Crystals of space group I4mm that contain sulfur: band gap and volume per atom

Table of band gap and volume per atom for 11 crystals of space group I4mm that contain sulfur. The calculations were done in VASP with r2SCAN.

| crystal | band gap (eV) | volume per atom (Å³) |
|---|---|---|
| YScV2Si4S4 | 0.000 | 16.086 |
| Zr3HfSi4S4 | 0.000 | 16.956 |
| Zn4PbSe2S3 | 0.000 | 20.681 |
| Cd4PbSe2S3 | 0.000 | 22.855 |
| Hg4PbSe2S3 | 0.000 | 23.513 |
| Cd2SnSe2S | 0.000 | 23.594 |
| Ge4SnTe2S3 | 0.000 | 25.406 |
| CdSn4Te3S2 | 0.000 | 29.041 |
| TaSbS5 | 0.000 | 34.219 |
| BaCa2PbBiSbS | 0.651 | 34.467 |
| Ba4BiPS | 0.856 | 41.791 |

In most cases the crystal with the larger volume per atom also has the larger band gap. Of all crystals in the table, Ba4BiPS has the largest volume per atom (41.791 Å³) and YScV2Si4S4 the smallest volume per atom (16.086 Å³).